We tabulate the distance to the site's neighbours and change in volume per atom for 11 point defects in crystals that contain arsenic. Every entry was calculated. The method is MACE-MPA-0, and the program is MACE 0.3.16.

| crystal | crystal structure | defect | mean distance to neighbours (Å) | change in volume (%) |
|---|---|---|---|---|
| Al4AsP3 | R3m | C-doped, cell of 32 atoms | 2.01 | -3.609 |
| Mn2As | P4/nmm | Ge-doped, cell of 24 atoms | 2.54 | 0.077 |
| Al2AsP | R3m | Zn-doped, +4.5% biaxial strain in the (0001) plane, cell of 28 atoms | 2.52 | 0.483 |
| Al3Sb2As | P3m1 | 12.5% Te | 2.76 | 0.879 |
| AlTlAsP | Pmm2 | Se-doped, cell of 32 atoms | 2.71 | 0.989 |
| Ga6Sb2AsP3 | C2 | Cd-doped, cell of 36 atoms | 2.66 | 1.023 |
| In2AsP | P-4m2 | 6.25% Pb | 2.76 | 1.178 |
| Ga2SbAs | R3m | Cd-doped, cell of 28 atoms | 2.73 | 1.453 |
| Al3Ga2As5 | R3m | In-doped, cell of 30 atoms | 2.63 | 1.458 |
| Al5InAs6 | P-3m1 | 5% Pb | 2.96 | 2.119 |
| AlInAs2 | R3m | 25% Sn | 2.78 | 4.449 |

The distance to the site's neighbours ranges from 2.01 Å to 2.96 Å. The low end is C-doped Al4AsP3. The high end is Al5InAs6 with 5% Pb. The distance to the site's neighbours mostly grows with the change in volume per atom. A few crystals may break this pattern.

An exception: In-doped Al3Ga2As5 has a change in volume per atom of 1.458 %, above the 0.879 % of Al3Sb2As with 12.5% Te. Its distance to the site's neighbours, 2.63 Å, is smaller than the 2.76 Å of Al3Sb2As with 12.5% Te. 3 crystals contain indium. Their mean distance to the site's neighbours is 2.83 Å. The mean for the others is 2.57 Å.